The table lists outward shift of the neighbours and maximum gap near the Fermi level for 13 point defects in crystals that contain yttrium, calculated with PBEsol in Quantum ESPRESSO.

| crystal | crystal structure | defect | mean outward shift of neighbours (Å) | max. gap near the Fermi level (eV) |
|---|---|---|---|---|
| Y2Sc3N5 | C2/m | N vacancy (next to 2 Sc and 4 Y), cell of 29 atoms | 0.070 | 0.31 |
| YSc4N5 | C2/m | N vacancy (next to 5 Sc and 1 Y), cell of 29 atoms | 0.085 | 0.32 |
| Y3AlN4 | P-43m | N vacancy, cell of 31 atoms | 0.231 | 0.35 |
| YSc2InN4 | I-4m2 | Sc-on-In antisite, cell of 32 atoms | −0.069 | 0.54 |
| Y2InN3 | I4/mmm | Y-on-In antisite, cell of 30 atoms | −0.005 | 0.59 |
| LaY3N4 | Cmmm | La vacancy, cell of 31 atoms | 0.161 | 0.63 |
| Y2Sc2InN5 | C2/m | Sc-on-Y antisite, cell of 30 atoms | −0.071 | 0.73 |
| Y2ScAlN4 | P-42m | Sc vacancy, cell of 31 atoms | 0.359 | 1.03 |
| YVO4 | I4_1/amd | V vacancy, cell of 35 atoms | −0.452 | 1.11 |
| LaYO3 | P3m1 | O vacancy (site 8 of 9), cell of 44 atoms | 0.016 | 2.94 |
| La5YO9 | Cm | O vacancy (site 5 of 9), cell of 29 atoms | 0.054 | 3.03 |
| YNbO4 | C2/c | Y-on-Nb antisite, cell of 24 atoms | 0.271 | 3.26 |
| LaYAl2O6 | R32 | La-on-Y antisite, cell of 40 atoms | 0.114 | 4.43 |

The largest value of maximum gap near the Fermi level is found for the La-on-Y antisite in LaYAl2O6, the smallest for the N vacancy in Y2Sc3N5. The two values are 4.43 eV and 0.31 eV. Sorting the entries by outward shift of the neighbours does not produce any recognizable order in maximum gap near the Fermi level. Of the crystals in the table, 5 contain oxygen. Their mean maximum gap near the Fermi level is 2.95 eV, compared with 0.56 eV for the others.